### Mean nearest-neighbour distance, minimum direct gap and ionisation energy of films that contain hafnium, a worked exercise

The mean nearest-neighbour distance, minimum direct gap and ionisation energy of 11 films that contain hafnium appear in the table that follows. They come from calculations with r2SCAN, carried out in the unnamed plane-wave code.

```
crystal,crystal structure,film,mean nearest-neighbour distance (Å),minimum direct gap (eV),ionisation energy (eV)
HfGeO4(100),Cmmm,6.6 Å,1.88,2.35,8.416
HfSiO4(110),I4_1/amd,9.4 Å,1.71,5.07,8.217
ScHfTaO6(100),P4_2nm,4.8 Å,1.91,4.57,8.028
ThHfSi2O8(100),I-4m2,3.4 Å,1.71,4.34,7.254
HfO2(001),rutile,6.4 Å,1.94,4.86,6.716
HfSe2(001),P2_1/c,9.9 Å,2.56,1.37,5.545
HfSi4C5(100),I-4,7.1 Å,1.85,0.23,5.240
Hf2N2O(100),C2/m,17.8 Å,2.10,2.49,4.975
HfNiGe(110),half-Heusler,12.3 Å,2.46,0.42,4.159
Na2HfZnO4(010),C2/m,4.7 Å,2.04,1.70,4.101
ZrHfC2(10-10),R-3m,3.8 Å,2.16,0.64,3.654
```

Crystals with a higher ionisation energy tend, on the whole, to have a smaller mean nearest-neighbour distance. Compare HfSe2(001) with Na2HfZnO4(010): HfSe2(001) has the higher ionisation energy, 5.545 eV as against 4.101 eV, and yet its mean nearest-neighbour distance (2.56 Å) is larger than that of Na2HfZnO4(010) (2.04 Å).